### A look at work function and density of states near the Fermi level in sheets that contain sulfur

The table below gathers 11 sheets that contain sulfur and gives their work function and density of states near the Fermi level, all calculated with r2SCAN+rVV10 in VASP 6.6.1. Before these calculations, the crystal structures had been relaxed with a different method, r2SCAN+D3(BJ).

| crystal | form | work function (eV) | DOS within 0.2 eV of the Fermi level (states/eV per atom) |
|---|---|---|---|
| ReMoS4 | single layer | 4.59 | 0.535 |
| HfTaTe2S2 | 3 layers | 4.70 | 0.474 |
| SnTeS | 4 layers | 5.06 | 0.243 |
| TaS2 | parallel, S over a deeper S | 5.16 | 0.508 |
| TaNbPdS6 | 2 layers | 5.71 | 0.125 |
| TaWMo2S8 | single layer | 5.92 | 0.239 |
| VWMoS6 | 2 layers | 5.96 | 0.372 |
| VWS4 | 2 layers | 6.04 | 0.440 |
| NbWS4 | single layer | 6.08 | 0.406 |
| NbMoS4 | 2 layers | 6.23 | 0.458 |
| NbS2 | 3 layers | 6.28 | 0.907 |

The density of states near the Fermi level spans a range from 0.125 states/eV per atom for TaNbPdS6 up to 0.907 states/eV per atom for NbS2. Knowing the density of states near the Fermi level of a crystal here says little about its work function, as the two do not follow each other in any clear way.